**Calculated Fermi velocity and volume per atom for crystals of two elements**

Listed are 20 crystals of two elements with their Fermi velocity and volume per atom, all calculated with MS0 as implemented in VASP.

```
crystal	structure	mean Fermi velocity (×10⁵ m/s)	volume per atom (Å³)
BaSi2	CdI2 type	5.55	25.6
BaSi2	P6/mmm	6.09	24.7
ZrS	zinc blende	3.64	23.7
Y2C	R-3m	1.99	23.2
Lu2C	R-3m	2.03	20.4
ZrS	P4/nmm	5.00	18.1
ZrS	NiAs type	4.16	17.7
TiAu	CsCl type	4.06	17.0
NbMo3	Fm-3m	7.00	16.0
TaMo3	Fm-3m	7.09	16.0
TiMo3	Fm-3m	5.77	15.5
VMo3	Fm-3m	6.71	15.0
RuMo	CsCl type	4.69	14.8
TiRu	CsCl type	6.86	14.5
NbRh3	Cu3Au type	5.87	14.3
GaIr	R-3m	6.82	14.0
VRu	CsCl type	3.29	13.3
HfBe2	P6/mmm	5.00	12.9
ZrO	rock salt	7.76	12.0
TaCo3	Cu3Au type	3.23	11.5
```

BaSi2 (CdI2 type) has the largest volume per atom in the table (25.6 Å³), and TaCo3 has the smallest volume per atom (11.5 Å³). In this set, Fermi velocities and volumes per atom vary without any clear connection.